We calculated the density of states near the Fermi level, mean nearest-neighbour distance and density of 6 crystals that contain strontium with rMS-RPBEl in VASP 6.6.1. The table gives the values. The mean atomic mass was derived from the formula of each crystal rather than calculated.

| crystal | structure | DOS within 0.2 eV of the Fermi level (states/eV per atom) | mean nearest-neighbour distance (Å) | mean atomic mass (u) | density (g/cm³) |
|---|---|---|---|---|---|
| SrCuO2 | P4/mmm | 0.18 | 2.146 | 45.79 | 5.5 |
| SrPbO3 | cubic perovskite | 0.19 | 2.328 | 68.56 | 7.2 |
| SrCuAuGe2 | I-4m2 | 0.31 | 2.723 | 98.68 | 8.1 |
| SrCuAgGe2 | I-4m2 | 0.31 | 2.729 | 80.86 | 6.6 |
| Sr3ZnO | Pm-3m | 0.83 | 2.841 | 68.85 | 4.0 |
| SrTaO3 | cubic perovskite | 0.23 | 2.200 | 63.31 | 7.8 |

The density of states near the Fermi level and the mean nearest-neighbour distance mostly rose together: crystals with a higher density of states near the Fermi level generally showed a larger mean nearest-neighbour distance. SrTaO3 did not follow this tendency. Its density of states near the Fermi level was higher than that of SrPbO3 (0.23 states/eV per atom against 0.19 states/eV per atom), yet its mean nearest-neighbour distance was smaller, at 2.200 Å against 2.328 Å. The largest mean nearest-neighbour distance in the table was found for Sr3ZnO (2.841 Å), the smallest mean nearest-neighbour distance for SrCuO2 (2.146 Å).